## C-axis Drude plasma energy and volume per atom for a set of crystals of three elements

PBE calculations in GPAW give the c-axis Drude plasma energy and volume per atom of the 11 crystals of three elements listed here.

```json
[
  {"crystal": "HfTiGe2", "structure": "R-3m", "c-axis Drude plasma energy (eV)": 2.6, "volume per atom (Å³)": 18.822},
  {"crystal": "TiMoGe", "structure": "R3m", "c-axis Drude plasma energy (eV)": 4.5, "volume per atom (Å³)": 17.772},
  {"crystal": "LaFe2Ge2", "structure": "I4/mmm", "c-axis Drude plasma energy (eV)": 4.2, "volume per atom (Å³)": 17.468},
  {"crystal": "Ti2AlAg", "structure": "P4/mmm", "c-axis Drude plasma energy (eV)": 3.0, "volume per atom (Å³)": 16.634},
  {"crystal": "TaMoSi2", "structure": "R-3m", "c-axis Drude plasma energy (eV)": 5.0, "volume per atom (Å³)": 16.416},
  {"crystal": "Al2CuAg", "structure": "P-6m2", "c-axis Drude plasma energy (eV)": 6.6, "volume per atom (Å³)": 15.425},
  {"crystal": "Ti2AlRu", "structure": "P4/mmm", "c-axis Drude plasma energy (eV)": 3.0, "volume per atom (Å³)": 15.377},
  {"crystal": "AlCoPt", "structure": "P3m1", "c-axis Drude plasma energy (eV)": 3.2, "volume per atom (Å³)": 13.597},
  {"crystal": "NbAlC2", "structure": "P3m1", "c-axis Drude plasma energy (eV)": 2.2, "volume per atom (Å³)": 12.516},
  {"crystal": "TaSi2C3", "structure": "P3m1", "c-axis Drude plasma energy (eV)": 2.9, "volume per atom (Å³)": 11.779},
  {"crystal": "HfTiC2", "structure": "R-3m", "c-axis Drude plasma energy (eV)": 3.7, "volume per atom (Å³)": 11.444}
]
```

The volume per atom does not follow the c-axis Drude plasma energy in any clear way here.